Calculated density and formation energy of crystals of three elements

The table below lists the density and formation energy of 13 crystals of three elements, all calculated at the PBE level with VASP.

| crystal | structure | density (g/cm³) | formation energy (eV/atom) |
|---|---|---|---|
| Al2TeN | R-3m | 5.10 | 0.00 |
| In6As5P | P3m1 | 5.20 | −0.23 |
| ScIn3O6 | R-3 | 6.22 | −2.03 |
| Ag3NO4 | P-43n | 6.41 | 0.02 |
| SiSn2Pb7 | R3m | 7.14 | 0.27 |
| MnCd3O4 | Pm-3m | 7.21 | −1.05 |
| Fe2BSb | P2_1 | 7.27 | 0.19 |
| Ni5CuSe6 | R-3 | 7.28 | −0.22 |
| CoNiAs2 | Pnnm | 7.86 | −0.27 |
| VCu2Sn | Ama2 | 8.16 | 0.08 |
| PdPb2O3 | Immm | 9.78 | −0.78 |
| PdPtSi | P-43m | 11.60 | −0.68 |
| Ta3NbC4 | Pmm2 | 12.20 | −0.22 |

At 0.27 eV/atom, the formation energy of SiSn2Pb7 is the highest in the table, whereas that of ScIn3O6, at −2.03 eV/atom, is the lowest. Knowing the density of a crystal in this set would tell one little about its formation energy. Averaged over the 4 crystals that contain oxygen, the formation energy is −0.96 eV/atom, compared with −0.12 eV/atom for the others. With densities of 7.14 g/cm³ and 7.21 g/cm³, SiSn2Pb7 and MnCd3O4 are hardly distinguishable in this respect, yet the formation energy is 0.27 eV/atom for the one and −1.05 eV/atom for the other.

PBE usually gives volumes slightly larger than measured, and hence densities slightly too low.